Table of elastic constant C44, effective electron mass and minimum optical phonon frequency for crystals that contain aluminium

This table collects calculated elastic constant C44, effective electron mass and minimum optical phonon frequency for 12 crystals that contain aluminium, obtained with PBE in VASP 6.6.1.

| crystal | C44 (GPa) | electron mass (mₑ) | min. optical phonon at Γ (cm⁻¹) |
|---|---|---|---|
| ScAl3N4 (Pm-3m) | 238.2 | 0.40 | 248.40 |
| AlBN2 (P-4m2) | 210.1 | 0.43 | 425.67 |
| ZnAl2O4 (spinel) | 134.1 | 0.34 | 183.88 |
| YAl4N5 (I4/m) | 100.7 | 0.41 | −192.71 |
| ScAlO3 (R32) | 94.3 | 1.86 | 200.08 |
| HfAl2CdO6 (P-3m1) | 75.1 | 0.33 | 74.20 |
| AlGa2As3 (I-4m2) | 50.9 | 0.04 | 72.77 |
| AlGa5As2P4 (P3m1) | 39.4 | 0.22 | 41.57 |
| Al5InP6 (P31m) | 35.4 | 0.34 | 85.68 |
| ZnAlInS4 (R3m) | 30.9 | 0.16 | 56.78 |
| Al4Sb2AsP (R3m) | 29.7 | 0.15 | 43.66 |
| AlAuS2 (P6_3/mmc) | 14.2 | 0.30 | 36.42 |

The highest elastic constant C44 in the table belongs to ScAl3N4, at 238.2 GPa, and the lowest to AlAuS2, at 14.2 GPa. In general, the effective electron mass is larger where the elastic constant C44 is higher. Compared with AlAuS2, AlGa2As3 goes against the tendency. Its elastic constant C44 is higher (50.9 GPa against 14.2 GPa), but its effective electron mass is smaller (0.04 mₑ against 0.30 mₑ). Imaginary phonon frequencies appear as negative entries in the table. A negative entry therefore marks the structure as unstable in this form.